# Calculated formation energy, volume per atom and density of crystals of space group Pm

My calculations with r2SCAN in VASP 6.6.1 gave the formation energy, volume per atom and density of the 12 crystals of space group Pm shown in the table. The mean atomic mass follows from the formula of each crystal and was not obtained from the calculations.

| crystal | formation energy (eV/atom) | volume per atom (Å³) | density (g/cm³) | mean atomic mass (u) |
|---|---|---|---|---|
| Si2GeSnO8 | -2.29 | 9.209 | 5.6 | 31.29 |
| Mg2Zn5CdO8 | -1.89 | 12.355 | 5.2 | 38.49 |
| TiNbWN3 | -1.25 | 10.219 | 9.9 | 61.11 |
| WSiC2O8 | -1.24 | 10.584 | 4.8 | 30.33 |
| Ta2VCN2 | -0.92 | 10.923 | 11.5 | 75.48 |
| CoPt3Si4 | -0.65 | 14.124 | 11.1 | 94.56 |
| ZrPd3Si2Ge2 | -0.38 | 16.564 | 7.7 | 76.49 |
| Ta2W2Si7Ge | -0.29 | 14.158 | 9.8 | 83.23 |
| Sn2Te2SeS | -0.24 | 29.954 | 5.6 | 100.61 |
| Si5GeP8 | 0.01 | 20.433 | 2.7 | 32.92 |
| Si3Ge12Sn | 0.03 | 22.941 | 4.9 | 67.16 |
| Si5Ge5SnC | 0.21 | 20.261 | 4.3 | 52.86 |

Crystals with a higher formation energy mostly have a larger volume per atom as well, though this is a tendency and not a strict rule. For Si5Ge5SnC and Sn2Te2SeS, the relation is reversed. The formation energy of Si5Ge5SnC is higher (0.21 eV/atom against -0.24 eV/atom), but its volume per atom is smaller (20.261 Å³ against 29.954 Å³). WSiC2O8 and Mg2Zn5CdO8 also do not follow the pattern. With -1.24 eV/atom, WSiC2O8 has the higher formation energy of the two (Mg2Zn5CdO8 has -1.89 eV/atom), but its volume per atom is smaller: 10.584 Å³ for WSiC2O8 and 12.355 Å³ for Mg2Zn5CdO8. I split the table into the 3 crystals that contain oxygen and the rest. The first group has a mean volume per atom of 10.716 Å³, the second one of 17.731 Å³. At the top of the range for volume per atom is Sn2Te2SeS with 29.954 Å³, and at the bottom is Si2GeSnO8 with 9.209 Å³.